# Distance to the site's neighbours, change in volume per atom and gap between filled and empty levels for a set of point defects in crystals that contain magnesium

The distance to the site's neighbours, change in volume per atom and gap between filled and empty levels of 10 point defects in crystals that contain magnesium were obtained from r2SCAN calculations run in the unnamed code, and the results are tabulated here.

\begin{tabular}{lrrrrr}
\hline
crystal & crystal structure & defect & mean distance to neighbours (Å) & change in volume (\%) & gap between filled and empty levels (eV) \\
\hline
MgZn3O4 & Cm & Sn-doped, cell of 48 atoms & 2.20 & 2.0 & 0.965 \\
Mg7ZnS8 & Cmmm & Ag-doped, cell of 48 atoms & 2.64 & 0.4 & 0.128 \\
MgGeP2 & I-42d & Sn-doped, cell of 32 atoms & 2.70 & 2.4 & 0.572 \\
MgHgTe2 & I-42d & 10\% Ag & 2.77 & -0.3 & 0.000 \\
Mg2ZnO3 & P2/m & Al-doped, cell of 48 atoms & 1.96 & 0.7 & 0.000 \\
MgO & rock salt & 3.7\% Au & 2.26 & 2.1 & 0.907 \\
MgHg3Te4 & I-42m & P-doped, cell of 32 atoms & 2.48 & -2.3 & 0.000 \\
MgZn4Te2Se3 & Cm & 6.67\% As & 2.40 & -0.1 & 0.000 \\
MgZnO2 & P3m1 & 8.33\% N & 2.00 & 0.5 & 0.248 \\
La2MgHfO6 & P2\_1/c & 8.33\% N & 2.34 & 1.1 & 1.061 \\
\hline
\end{tabular}

Where the gap between filled and empty levels was larger, the change in volume per atom was usually larger too. La2MgHfO6 with 8.33% N and Sn-doped MgGeP2 went against this. With a gap between filled and empty levels of 1.061 eV, La2MgHfO6 with 8.33% N exceeded Sn-doped MgGeP2, at 0.572 eV, yet the change in volume per atom of La2MgHfO6 with 8.33% N was 1.1 % and thus smaller than the 2.4 % of Sn-doped MgGeP2.